# Minimum direct gap, formation energy and mean nearest-neighbour distance for a set of crystals that contain tellurium

The values of minimum direct gap, formation energy and mean nearest-neighbour distance in this table are calculated, not measured. They come from PBE+D3(BJ) runs in ABINIT for 7 crystals that contain tellurium. The column of mean atomic mass comes from the formula, not from the calculations.

```
crystal           minimum direct gap (eV)  formation energy (eV/atom)  mean atomic mass (u)  mean nearest-neighbour distance (Å)
In4TeSeS2 (P3m1)                      0.2                      -0.458                  91.2                                2.650
Ga2TeSe (P3m1)                        0.3                      -0.408                  86.5                                2.513
In4Te2SeS (Cm)                        0.3                      -0.390                 103.2                                2.670
BiSbTeSe2 (R3m)                       0.3                      -0.252                 123.3                                2.907
ZnTe (P6_422)                         0.5                      -0.270                  96.5                                2.673
InSbTeSe2 (R3m)                       1.0                      -0.294                 104.4                                2.822
Al4Te2SeS (Cm)                        1.2                      -0.511                  59.3                                2.460
```

Of all entries, Al4Te2SeS shows the largest minimum direct gap (1.2 eV). The smallest minimum direct gap belongs to In4TeSeS2 (0.2 eV). These data show no clear trend of mean atomic mass with minimum direct gap.